Calculated band gap and birefringence of crystals of space group R-3m

Listed here are 8 crystals of space group R-3m together with their band gap and birefringence, each obtained from a PBEsol calculation in VASP 6.6.1.

| crystal | band gap (eV) | birefringence, extraordinary less ordinary index |
|---|---|---|
| YAgS2 | 1.855 | -0.184 |
| K2ZnC2O6 | 2.877 | -0.217 |
| Mg2Al3GaO8 | 4.412 | 0.035 |
| B6P | 2.394 | 0.001 |
| Cs2CdSe2O6 | 3.743 | -0.161 |
| SrMgTe2 | 1.624 | 0.029 |
| K2CdSe2O6 | 3.791 | -0.212 |
| Rb2CdSe2O6 | 3.787 | -0.193 |

The band gap does not follow the birefringence in any clear way here. Mg2Al3GaO8 shows the highest birefringence in the table (0.035), while the lowest belongs to K2ZnC2O6 (-0.217).